I computed the density and volume per atom for 7 crystals with the Heusler structure that contain germanium with PET-OMAD-S, using UPET 0.3.1, and collect the results in the following table. I did not calculate the mean atomic mass. It is fixed by the chemical formula alone.

```
crystal,mean atomic mass (u),density (g/cm³),volume per atom (Å³)
LiCo2Ge,49.36,7.795,10.515
LiPd2Ge,73.10,9.084,13.363
RuWGe2,107.54,12.477,14.313
LiCu2Ge,51.67,7.022,12.218
Ru2SiGe,75.71,9.760,12.882
Li2AgGe,48.59,5.579,14.463
LiAg2Ge,73.83,7.865,15.587
```

In this table RuWGe2 has the highest density, 12.477 g/cm³, and Li2AgGe the lowest, 5.579 g/cm³. In most cases, the crystal with the higher mean atomic mass also has the higher density. The tendency does not hold for LiCu2Ge and LiCo2Ge: although the mean atomic mass of LiCu2Ge (51.67 u) is higher than that of LiCo2Ge (49.36 u), the density of LiCu2Ge (7.022 g/cm³) is lower than that of LiCo2Ge (7.795 g/cm³). I find LiCu2Ge less dense than LiCo2Ge despite its heavier atoms. This follows from the room each atom occupies, 12.218 Å³ in LiCu2Ge against 10.515 Å³ in LiCo2Ge.